Using VASP 6.6.1 with rev-vdW-DF2, we calculated the effective electron mass and band gap of 13 crystals that contain germanium, and the results are collected in the table.

```
crystal,electron mass (mₑ),band gap (eV)
ZrGeO3 (I4/m),0.46,1.96
MgGeO2 (Cmc2_1),0.42,1.84
GeICl (Pnma),0.42,2.43
MgGeO2 (Pm),0.39,2.03
Ga2Ge4O11 (P-1),0.37,1.75
SiGeS4 (I4_1/a),0.34,0.93
SiGe3O8 (C2/m),0.28,2.10
Zn2GeO3 (P3m1),0.28,0.70
GeBi2Se4 (R3m),0.27,0.30
Ge2SeS (P2_1/c),0.26,0.87
Ge4Se3S (Cmc2_1),0.23,0.77
YbGeBiCl (R3m),0.23,0.58
YbGeAsCl (R3m),0.18,1.06
```

Values of effective electron mass range from 0.18 mₑ for YbGeAsCl up to 0.46 mₑ for ZrGeO3. Crystals with a larger band gap mostly have a larger effective electron mass as well, though not without exceptions. For YbGeAsCl (band gap 1.06 eV, effective electron mass 0.18 mₑ) and Zn2GeO3 (band gap 0.70 eV, effective electron mass 0.28 mₑ), the tendency fails: the larger band gap belongs to YbGeAsCl, yet its effective electron mass is smaller.